The table lists the density and volume per atom of 9 crystals that contain tin, as calculated with MACE-MPA-0 in MACE 0.3.16.

| crystal | structure | density (g/cm³) | volume per atom (Å³) |
|---|---|---|---|
| Sc2Ni2Sn | P4/mbm | 6.32 | 17.13 |
| ZrSn2Pb3O9 | Cmmm | 8.44 | 14.35 |
| HfTiSnPbO6 | F-43m | 8.09 | 13.30 |
| Zr3SnO8 | Pm-3m | 6.30 | 11.43 |
| Ti4GaSn | P-3m1 | 6.09 | 17.27 |
| ZnSnSb2 | R3m | 5.51 | 32.22 |
| K2MgSnO4 | F-43m | 2.66 | 22.25 |
| ZnCd2SnO4 | P3m1 | 6.06 | 16.19 |
| Si9Sn2C | P3 | 3.40 | 20.46 |

In most cases, the crystals with a higher density are those with a smaller volume per atom. The tendency does not hold for every pair. For ZrSn2Pb3O9, the density is higher than for Zr3SnO8 (8.44 g/cm³ and 6.30 g/cm³), but the volume per atom is larger (14.35 Å³ and 11.43 Å³). The larger volume per atom of ZrSn2Pb3O9 would by itself lower its density. Its mean atomic mass, however, is 72.95 u, against 43.36 u for Zr3SnO8, and this is what makes ZrSn2Pb3O9 the denser of the two. The density is highest for ZrSn2Pb3O9, at 8.44 g/cm³, and lowest for K2MgSnO4, at 2.66 g/cm³.